**Transverse speed of sound and elastic constant C11 of crystals of space group P-3m1**

Calculations with PET-OMAD-S in UPET were performed for 11 crystals of space group P-3m1, and the resulting transverse speed of sound and elastic constant C11 are collected in the table below.

```json
[
  {"crystal": "Nb2VC3", "transverse speed of sound (km/s)": 4.61, "C11 (GPa)": 479},
  {"crystal": "TaNbC2", "transverse speed of sound (km/s)": 3.88, "C11 (GPa)": 469},
  {"crystal": "ZrTaN2", "transverse speed of sound (km/s)": 3.87, "C11 (GPa)": 441},
  {"crystal": "NiCuSb2", "transverse speed of sound (km/s)": 2.18, "C11 (GPa)": 147},
  {"crystal": "Mg2SnS3", "transverse speed of sound (km/s)": 3.33, "C11 (GPa)": 116},
  {"crystal": "Cd3TeSe2", "transverse speed of sound (km/s)": 1.84, "C11 (GPa)": 92},
  {"crystal": "SrSi2Sn2", "transverse speed of sound (km/s)": 2.32, "C11 (GPa)": 82},
  {"crystal": "GeSn2Te2Se", "transverse speed of sound (km/s)": 1.94, "C11 (GPa)": 78},
  {"crystal": "Mg3Sb2", "transverse speed of sound (km/s)": 2.17, "C11 (GPa)": 78},
  {"crystal": "NbGaTe2", "transverse speed of sound (km/s)": 1.48, "C11 (GPa)": 62},
  {"crystal": "CsAu3Se2", "transverse speed of sound (km/s)": 0.82, "C11 (GPa)": 27}
]
```

For most entries, a higher transverse speed of sound is accompanied by a higher elastic constant C11. Mg3Sb2 and Cd3TeSe2 run against this tendency. Although Mg3Sb2 has the higher transverse speed of sound (2.17 km/s, compared with 1.84 km/s for Cd3TeSe2), its elastic constant C11 of 78 GPa is lower than the 92 GPa of Cd3TeSe2. Taken together, the 3 crystals that contain niobium give a mean elastic constant C11 of 337 GPa, the remaining ones a mean of 133 GPa. In this set, the elastic constant C11 is highest for Nb2VC3 and lowest for CsAu3Se2, with values of 479 GPa and 27 GPa.